Formation energy, effective hole mass and effective electron mass of crystals of space group P3m1

What follows is a table of formation energy, effective hole mass and effective electron mass for 7 crystals of space group P3m1, computed with revTPSS in VASP 6.6.1. The mean atomic mass is not a result of the calculations. It follows directly from the formula.

| crystal | formation energy (eV/atom) | hole mass (mₑ) | electron mass (mₑ) | mean atomic mass (u) |
|---|---|---|---|---|
| LuYO3 | -3.621 | 0.80 | 0.44 | 62.4 |
| MgZnSe2 | -0.958 | 0.37 | 0.14 | 61.9 |
| AlGaInP3 | -0.342 | 0.25 | 0.13 | 50.7 |
| Al3AsP2 | -0.537 | 0.33 | 0.31 | 36.3 |
| Si2SnC3 | 0.142 | 0.49 | 0.29 | 35.2 |
| Mg4SiSnO8 | -2.465 | 3.19 | 0.41 | 26.6 |
| ScAlN2 | -1.437 | 2.70 | 1.21 | 25.0 |

- There is a tendency for a larger effective electron mass to go with a lower formation energy. It is a tendency, not a strict rule.
- Compare Al3AsP2 with MgZnSe2: the effective electron mass is 0.31 mₑ for Al3AsP2 and 0.14 mₑ for MgZnSe2, so Al3AsP2 has the larger effective electron mass. Even so, its formation energy of -0.537 eV/atom is higher than the -0.958 eV/atom of MgZnSe2.
- Si2SnC3 has the highest formation energy in the table, at 0.142 eV/atom. The lowest formation energy belongs to LuYO3, at -3.621 eV/atom.